For 12 crystals that contain platinum, the table reports the longitudinal speed of sound, density, Poisson's ratio and Debye temperature. All entries come from MACE-MPA-0 calculations that we run in MACE.

```
crystal	longitudinal speed of sound (km/s)	density (g/cm³)	Poisson's ratio	elastic Debye temperature (K)
NiPtW2 (C2/m)	4.547	17.6	0.38	277.81
Hf3Pt (Pm-3n)	3.268	15.4	0.42	153.84
Fe2NiCuPt4 (P4/mmm)	4.632	15.2	0.33	325.27
Fe7NiPt8 (Cmmm)	4.618	14.9	0.32	330.07
MnCo2Ni2Pt2Ru (P4/mmm)	5.271	12.4	0.29	402.88
PdPt5Si5Ge (Pmm2)	4.659	12.2	0.34	315.27
MnFe2Ni7Pt2 (Pmmm)	5.604	11.0	0.29	440.47
Ni2Pt2SiGe3 (Pm)	4.400	10.5	0.33	299.82
Ti4Pt4Sn3Pb (P-43m)	4.233	10.4	0.34	253.77
Al2CoPt (Heusler)	4.976	9.7	0.39	297.36
Fe7Pt (Cmmm)	5.617	9.7	0.33	410.38
Co3PtSi4 (R3)	6.236	8.6	0.35	446.57
```

Co3PtSi4 has the highest Debye temperature in the table (446.57 K), and Hf3Pt has the lowest Debye temperature (153.84 K). A higher longitudinal speed of sound mostly goes with a higher Debye temperature in this set. Compared with Fe7NiPt8, Al2CoPt has a higher longitudinal speed of sound (4.976 km/s against 4.618 km/s), yet a lower Debye temperature (297.36 K against 330.07 K), contrary to the trend.